**Calculated band gaps, crystals of space group P3m1 that contain lead**

The following table holds band gaps of 9 crystals of space group P3m1 that contain lead, as computed with LDA in Quantum ESPRESSO. Before these calculations, another method, r2SCAN, relaxes the crystal structures. Mean atomic mass needs no calculation. The formula fixes it.

```
crystal     mean atomic mass (u)  band gap (eV)
CdPbS2                      95.9            1.1
CdPbSe2                    119.4            0.8
CdPbTe2                    143.7            0.7
CdPbSeS                    107.7            0.4
Hg2Pb4SeS5                 122.4            0.2
Ge5Sn2Pb                   101.0            0.0
GePb3C2                    119.7            0.0
Ge3Pb                      106.3            0.0
Si5Ge6Pb                    65.3            0.0
```

We find no clear link between the band gap and the mean atomic mass for these crystals. We split the table: 4 crystals contain cadmium and average 0.8 eV for the band gap, the remaining ones 0.0 eV.